The following table gives the formation energy and mean nearest-neighbour distance of 13 crystals that contain sulfur. Every value in it was calculated with PBE+D3(BJ) in GPAW.

| crystal | structure | formation energy (eV/atom) | mean nearest-neighbour distance (Å) |
|---|---|---|---|
| TaSnSe2S2 | P3m1 | -0.555 | 2.58 |
| NbVReWS8 | Pmm2 | -0.907 | 2.38 |
| Nb2SeS3 | P3m1 | -1.112 | 2.48 |
| Ta2ReMoTe4S4 | Pm | -0.664 | 2.51 |
| Mo3SnSe4S4 | Pmm2 | -0.550 | 2.47 |
| WMo3Se2S6 | P-6m2 | -0.896 | 2.43 |
| ZrTiS4 | P-6m2 | -1.361 | 2.50 |
| W3SnSe4S4 | Pmm2 | -0.474 | 2.48 |
| GaHgS2 | P-6m2 | -0.269 | 2.45 |
| BPS4 | I222 | -0.378 | 1.96 |
| In6Te2Se3S | Cm | -0.421 | 2.66 |
| Ge2SeS3 | Cm | -0.340 | 2.27 |
| Ti2WMoS8 | P3m1 | -1.120 | 2.41 |

The formation energy ranges from -1.361 eV/atom for ZrTiS4 up to -0.269 eV/atom for GaHgS2. If there is a connection between mean nearest-neighbour distance and formation energy in these crystals, the table does not show it clearly. With 2.43 Å and 2.45 Å, WMo3Se2S6 and GaHgS2 are almost equal in mean nearest-neighbour distance. Their formation energy, however, is -0.896 eV/atom and -0.269 eV/atom.